The table below lists the formation energy, band gap, effective hole mass and density of 8 crystals that contain gallium, all calculated with r2SCAN in the unnamed plane-wave code.

```
crystal	structure	formation energy (eV/atom)	band gap (eV)	hole mass (mₑ)	density (g/cm³)
Sc4AlGa2InN8	P2/m	-1.2042	1.3	0.3	5.49
Al2GaInN4	P-4m2	-0.9464	2.2	0.5	5.18
Sc3Ga5N8	P3m1	-1.0497	2.5	0.7	4.94
AlGaInAs3	Cc	-0.4848	1.1	0.2	4.92
Ga4Cu2P2SeS3	C2	-0.6201	0.7	0.4	4.52
Al10GaInAs12	Amm2	-0.5918	1.7	0.3	4.02
GaBP2	Pmc2_1	-0.3178	0.5	0.3	3.79
Al2GaIn2B3P8	Pm	-0.2288	0.7	0.3	3.65
```

The band gap ranges from 0.5 eV for GaBP2 up to 2.5 eV for Sc3Ga5N8. On the whole, the band gap and the formation energy move in opposite directions: where the band gap is larger, the formation energy is usually lower. Compare Al2GaInN4 and Sc4AlGa2InN8: the band gap is larger for Al2GaInN4 (2.2 eV, against 1.3 eV), while the formation energy is higher (−0.9464 eV/atom, against −1.2042 eV/atom). The 3 crystals that contain phosphorus have a mean band gap of 0.6 eV, while the rest average 1.8 eV.